**Data on distance to the site's neighbours and change in volume per atom for point defects in crystals that contain silicon**

Listed below are 18 point defects in crystals that contain silicon with their distance to the site's neighbours and change in volume per atom, all calculated with MACE-MPA-0 in MACE 0.3.16.

```
crystal      crystal structure                                                             defect  mean distance to neighbours (Å)  change in volume (%)
Si2GeSnC2                 P3m1                                                             25% As                             2.08                  -2.6
Si3Ge3N8                   P-6                                                            12.5% O                             1.95                   2.6
Si5Ge3Sn3C5                 Pm                                                              20% B                             1.94                   0.5
ZrTiSi4                   Amm2                                                           11.1% Sc                             2.78                  -0.2
SiGe2                     C2/m                                                           12.5% Al                             2.47                   1.1
TiSi                      Pnma                                                             25% Hf                             2.70                   4.6
Si2Ge                     P3m1                                                            3.12% P                             2.38                  -0.5
LaRu3Si2                P6/mmm                                                             25% Ga                             2.53                   0.8
V5SiB2                  I4/mcm                                                              5% Nb                             2.59                   1.4
Pd2SiGe                 P2_1/m                                                           12.5% Zn                             2.66                   0.5
ZrHfSi2                 Pmc2_1                                                            12.5% W                             2.71                  -1.2
Si3GeC4                   P3m1                                                           8.33% In                             2.13                   2.9
Fe5SiB2                 I4/mcm                                         Al-doped, cell of 32 atoms                             2.42                   1.2
ZrSi                      Pnma                    25% Al, −1.6% biaxial strain in the (001) plane                             2.72                   1.6
ZnSiN2                    R-3m                                         Ga-doped, cell of 28 atoms                             2.19                  -0.2
SnSiO4                    Cmmm  In-doped, +1% biaxial strain in the (001) plane, cell of 24 atoms                             2.11                   0.1
NiSi2                     R-3m                    12.5% Sb, −2% biaxial strain in the (111) plane                             2.67                   6.2
LiSiNO                  Pca2_1                                         Ag-doped, cell of 32 atoms                             2.30                   4.0
```

Here, change in volume per atom and distance to the site's neighbours show no consistent connection. ZrTiSi4 with 11.1% Sc has the largest distance to the site's neighbours in the table, at 2.78 Å, and Si5Ge3Sn3C5 with 20% B the smallest, at 1.94 Å. Mean distance to the site's neighbours: 2.04 Å for the 3 crystals that contain tin, 2.48 Å for the others.